## Volumes per atom of crystals of space group Pm

Calculated data: volumes per atom of 8 crystals of space group Pm. Method: PBE. Program: VASP 6.6.1. Unlike the other columns, the mean atomic mass is derived from the formula. PBE usually gives volumes slightly larger than measured. Densities are then slightly too low.

```
crystal      mean atomic mass (u)  volume per atom (Å³)
Sr2VSbO6                     44.4                  16.3
Ti3Fe5P4                     45.6                  11.8
CrW2TeO12                    46.2                  13.7
Al3InAs2P2                   50.9                  23.5
HfCoPt2Si4                   92.5                  15.4
Sn2Te2SeS                   100.6                  31.2
Cd3HgSe4                    106.7                  30.1
Hg8Te3Se3S2                 143.0                  32.1
```

Hg8Te3Se3S2 has the largest volume per atom in the table, 32.1 Å³. Ti3Fe5P4 has the smallest volume per atom, 11.8 Å³. Volume per atom and mean atomic mass tend to rise together. Where the volume per atom is larger, the mean atomic mass is mostly higher. An example that breaks the trend is Sr2VSbO6, whose volume per atom of 16.3 Å³ is larger than the 13.7 Å³ of CrW2TeO12, but whose mean atomic mass of 44.4 u is lower than the 46.2 u of CrW2TeO12. Mean volume per atom: 31.1 Å³ for the 3 crystals that contain selenium, 16.1 Å³ for the rest.